### Table of band gap and electronic permittivity for crystals that contain oxygen

This entry gives the calculated band gap and electronic permittivity for 18 crystals that contain oxygen, obtained with LDA in VASP 6.6.1. Unlike the other columns, the mean atomic mass follows directly from the formula, not from the calculations.

```
crystal      structure  band gap (eV)  electronic relative permittivity  mean atomic mass (u)
SiO2            rutile           5.67                             3.421                 20.03
SiO2          P4_2/mnm           5.67                             3.421                 20.03
La2ScAlO6          R-3           4.38                             4.983                 44.58
La2AlGaO6          R-3           4.23                             4.726                 47.05
Y2O3             P-3m1           4.12                             4.510                 45.16
ZrHfO4            Pmmn           4.11                             5.391                 55.62
ZrO2            Pca2_1           3.86                             5.511                 41.07
LaClO           P4/nmm           3.82                             4.556                 63.45
ZrO2            P2_1/c           3.59                             5.311                 41.07
Ca5ZnO6          P-3m1           3.52                             4.093                 30.15
SiGeO4          I4_1md           3.30                             3.800                 27.45
TaNbB2O8         I-4m2           3.08                             5.502                 35.29
CeO2            rutile           2.17                             6.376                 57.37
BaTiO3            Amm2           1.94                             6.300                 46.64
SiO2          fluorite           1.84                             4.244                 20.03
BaSrZrPdO6       F-43m           1.36                             6.454                 51.86
In2O3             R-3c           1.27                             4.911                 55.53
ZrTiPb2S2O4       I4mm           1.19                             8.213                 68.16
```

Among the crystals that contain silicon, 4 in number, the electronic permittivity averages 3.721. Among the rest it averages 5.488. As a rule, the mean atomic mass is higher where the electronic permittivity is higher, with some exceptions. Compared with LaClO, ZrO2 (Pca2_1) has a higher electronic permittivity (5.511 against 4.556) and still a mean atomic mass that is lower (41.07 u against 63.45 u). Likewise, TaNbB2O8 has a higher electronic permittivity than La2AlGaO6 (5.502 against 4.726) and still a lower mean atomic mass (35.29 u against 47.05 u).

Band gaps calculated with LDA are usually smaller than measured ones.